Table of computed elastic constant C12 and elastic constant C44 for crystals with the Heusler structure

We compute the elastic constant C12 and elastic constant C44 of 10 crystals with the Heusler structure with EAM, using LAMMPS 22 Jul 2025, and collect the results in the table below.

| crystal | C12 (GPa) | C44 (GPa) |
|---|---|---|
| TaFe2W | 191.9 | 111.2 |
| Al2CoPt | 133.2 | 45.0 |
| ZrAlCu2 | 97.9 | 45.0 |
| Al2NiPt | 126.1 | 45.3 |
| Ta2CoW | 152.6 | 91.6 |
| FePd2Pt | 193.7 | 72.2 |
| TiTaCu2 | 136.4 | 92.6 |
| AlNi2W | 135.6 | 78.0 |
| Fe2CoNi | 146.3 | 116.2 |
| CoCuAg2 | 124.9 | 67.6 |

A higher elastic constant C44 mostly goes with a higher elastic constant C12 in this set. The trend does not hold for TiTaCu2 and FePd2Pt. Although the elastic constant C44 of TiTaCu2 is higher (92.6 GPa against 72.2 GPa), its elastic constant C12 is lower (136.4 GPa against 193.7 GPa). For the 4 entries that contain aluminium, the average elastic constant C44 comes to 53.3 GPa, while the remaining entries average 91.9 GPa.